We calculated the volume per atom, density and net spin moment per atom of 10 crystals that contain tantalum with PBE as implemented in VASP, and the table that follows reports the values obtained. The mean atomic mass in the table is not a result of the calculations but follows directly from the chemical formula.

| crystal | structure | volume per atom (Å³) | mean atomic mass (u) | density (g/cm³) | net moment per atom (μB) |
|---|---|---|---|---|---|
| TaVO4 | Cmmm | 11.3 | 49.31 | 7.3 | 0.33 |
| Ta4Al3Co8Ag | I4/mmm | 13.3 | 86.50 | 10.8 | 0.32 |
| Ta4MnS8 | P6_3/mmc | 18.6 | 79.63 | 7.1 | 0.31 |
| TaVC2 | Pmm2 | 10.6 | 63.98 | 10.0 | 0.28 |
| TaAl4Co2Mo | Pmm2 | 14.4 | 62.84 | 7.3 | 0.20 |
| Ta2NiSnO8 | C2/m | 14.1 | 55.61 | 6.5 | 0.17 |
| Hf2TaVO8 | P2/m | 12.1 | 59.74 | 8.2 | 0.16 |
| TiTaNi4 | F-43m | 12.7 | 77.26 | 10.1 | 0.10 |
| Ta3Fe | Fm-3m | 16.2 | 149.67 | 15.4 | 0.08 |
| TaVCN | Pmm2 | 10.2 | 64.48 | 10.5 | 0.03 |

On the whole, the mean atomic mass is higher where the density is higher, even if not every pair of crystals follows this pattern. Not all crystals follow the trend, as TaVC2 and Ta4MnS8 show. The density is higher for TaVC2 (10.0 g/cm³ versus 7.1 g/cm³), but the mean atomic mass of TaVC2, 63.98 u, is lower than that of Ta4MnS8, 79.63 u. That Ta4MnS8 is less dense than TaVC2 even though its atoms are heavier is explained by the room they occupy, with a volume per atom of 18.6 Å³ against 10.6 Å³. Density being mean atomic mass divided by volume per atom, the larger volume outweighs the greater mass.

These results say nothing about whether all of the crystals can be made, and some of them have so far existed only on paper.